The Poisson's ratio, volume per atom, elastic constant C11 and transverse speed of sound of 9 crystals of space group P4/mbm were computed with PET-OMat-S. UPET 0.3.1 was used for all runs, and the table shows the results.

```
crystal   Poisson's ratio  volume per atom (Å³)  C11 (GPa)  transverse speed of sound (km/s)
Ti2CrB2             0.195                  10.7      429.2                              5.61
ReMoO6              0.210                  13.7      272.9                              4.49
Ta2NbB2             0.241                  12.8      486.7                              3.57
TiTa2Si2            0.242                  15.6      329.1                              3.43
Y2AgGe2             0.257                  21.9      115.2                              2.65
Sc2Ag2Sn            0.306                  21.0      112.4                              2.27
Lu2Pd2Si            0.353                  19.6      126.9                              1.78
La2Ni2Sn            0.359                  22.5       83.2                              1.66
Ge2Sn3              0.391                  24.7       58.0                              1.31
```

Ge2Sn3 has the largest volume per atom in the table, 24.7 Å³. Ti2CrB2 has the smallest, 10.7 Å³. The elastic constant C11 and the volume per atom tend to move in opposite directions. A higher elastic constant C11 usually comes with a smaller volume per atom. Ta2NbB2 and Ti2CrB2 break the tendency. With 486.7 GPa, Ta2NbB2 has a higher elastic constant C11 than Ti2CrB2, which has 429.2 GPa. Yet the volume per atom of Ta2NbB2, 12.8 Å³, is larger than that of Ti2CrB2, 10.7 Å³. The mean volume per atom is 22.7 Å³ for the 3 crystals that contain tin, and 15.7 Å³ for the others.